**Computed minimum optical phonon frequency, c-axis product of resistivity and mean free path and c-axis Drude plasma energy of crystals that contain aluminium**

This entry collects the minimum optical phonon frequency, c-axis product of resistivity and mean free path and c-axis Drude plasma energy of 8 crystals that contain aluminium. All values come from PBEsol calculations run in the unnamed code.

| crystal | structure | min. optical phonon at Γ (cm⁻¹) | c-axis product of resistivity and mean free path (×10⁻¹⁶ Ω m²) | c-axis Drude plasma energy (eV) |
|---|---|---|---|---|
| TiAl2Ru3 | P4/mmm | 121 | 7.964 | 5.806 |
| TiAl2Ag | I-4m2 | 156 | 7.424 | 5.381 |
| Al3NiRh2 | P-3m1 | 154 | 9.443 | 5.296 |
| Al2PN | R-3m | 219 | 19.498 | 4.659 |
| Al2Ni3Cu | P4/mmm | 148 | 10.478 | 4.489 |
| Al2PtRh | P4/mmm | 104 | 24.797 | 4.316 |
| NbAlRhMo | P4mm | 67 | 15.121 | 3.329 |
| BaAl4 | I4/mmm | 77 | 52.136 | 2.472 |

- Of the crystals in the table, Al2PN has the highest minimum optical phonon frequency, at 219 cm⁻¹, and NbAlRhMo has the lowest, at 67 cm⁻¹.
- Sorting the table by c-axis Drude plasma energy shows the minimum optical phonon frequency changing in the same direction in most cases, if not in all.
- Among the crystals that break the pattern are TiAl2Ru3 and Al2PN, where a higher c-axis Drude plasma energy for TiAl2Ru3 (5.806 eV against 4.659 eV) goes with a lower minimum optical phonon frequency (121 cm⁻¹ against 219 cm⁻¹).